Using the unnamed code with PBEsol, we computed the elastic constant C11, longitudinal speed of sound, c-axis phonon-limited resistivity at 300 K and basal-plane product of resistivity and mean free path of 8 crystals that contain indium. The results are listed in the table.

```
crystal     structure  C11 (GPa)  longitudinal speed of sound (km/s)  c-axis phonon-limited resistivity at 300 K (μΩ cm)  basal-plane product of resistivity and mean free path (×10⁻¹⁶ Ω m²)
InNiCu2        P4/mmm        186                                4.79                                                 9.4                                                                 7.61
InPd5             R32        269                                4.65                                                13.4                                                                 9.00
InPd3          I4/mmm        228                                4.65                                                 3.8                                                                12.72
Zn2InN           R-3m        165                                4.30                                                53.2                                                                14.85
In2Cu2Au         P3m1        153                                3.86                                                11.2                                                                10.72
In2Co          I4/mcm        136                                3.63                                                19.1                                                                 7.92
In2Cu2SnSb      P-4m2         94                                3.48                                                 9.9                                                                12.90
InAgAu2         I-4m2        151                                3.37                                                 9.4                                                                 9.97
```

Of all the crystals in the table, InNiCu2 had the highest longitudinal speed of sound (4.79 km/s), and InAgAu2 had the lowest longitudinal speed of sound (3.37 km/s). When the crystals were compared, those with a higher longitudinal speed of sound mostly also had a higher elastic constant C11. The trend was broken by InNiCu2 and InPd5: although the longitudinal speed of sound of InNiCu2 (4.79 km/s) was higher than that of InPd5 (4.65 km/s), its elastic constant C11 (186 GPa) was lower than that of InPd5 (269 GPa).